# Crystals of space group Imm2 that contain nitrogen, with calculated density, Young's modulus and Poisson's ratio

The table lists 13 crystals of space group Imm2 that contain nitrogen with their density, Young's modulus and Poisson's ratio. All values were calculated with SevenNet-0 in SevenNet 0.13.0.

\begin{tabular}{lrrr}
\hline
crystal & density (g/cm³) & Young's modulus (GPa) & Poisson's ratio \\
\hline
In3AsPN & 5.460 & 49.59 & 0.36 \\
AlGa3InN5 & 5.692 & 208.97 & 0.29 \\
Ti2Mo2CN & 6.847 & 252.47 & 0.30 \\
ZrNbCrN3 & 7.060 & 179.02 & 0.39 \\
NbCrMoN3 & 7.626 & 147.02 & 0.41 \\
HfTi2CN2 & 8.208 & 348.86 & 0.28 \\
HfTiCrN3 & 8.687 & 228.56 & 0.35 \\
ZrHfTiN3 & 8.810 & 286.98 & 0.33 \\
Hf2Ti2NbC4N & 8.929 & 348.52 & 0.28 \\
Hf2Ti2NbC3N2 & 9.053 & 358.57 & 0.28 \\
TaNb3N4 & 9.773 & 255.31 & 0.36 \\
TaVN2 & 10.623 & 289.02 & 0.35 \\
VWN2 & 11.382 & 304.98 & 0.34 \\
\hline
\end{tabular}

Crystals with a higher density mostly have a higher Young's modulus as well. This is a tendency, and exceptions occur. Against the trend, the Young's modulus of TaNb3N4 is lower than that of HfTi2CN2, at 255.31 GPa against 348.86 GPa. This holds although the density of TaNb3N4 is higher, at 9.773 g/cm³ against 8.208 g/cm³. The highest density in the table belongs to VWN2, at 11.382 g/cm³. The lowest belongs to In3AsPN, at 5.460 g/cm³.